Fermi velocity and volume per atom of crystals of space group I-4m2

This entry collects Fermi velocity and volume per atom for 6 crystals of space group I-4m2. None of the values is measured: I calculated all of them in the unnamed code with r2SCAN.

\begin{tabular}{lrr}
\hline
crystal & mean Fermi velocity (×10⁵ m/s) & volume per atom (Å³) \\
\hline
AlSb & 12.0 & 23.255 \\
GaSn & 11.8 & 23.078 \\
SiSn & 12.9 & 21.541 \\
NbAl2Pt & 3.5 & 15.637 \\
NbAl2Co & 2.9 & 14.314 \\
NiPtSi & 5.8 & 13.843 \\
\hline
\end{tabular}

Where one crystal has a larger volume per atom than another, its Fermi velocity is usually higher too. The Fermi velocity of AlSb is lower than that of SiSn (12.0 ×10⁵ m/s against 12.9 ×10⁵ m/s), even though AlSb has the larger volume per atom (23.255 Å³ against 21.541 Å³). The volume per atom ranges from 13.843 Å³ for NiPtSi to 23.255 Å³ for AlSb.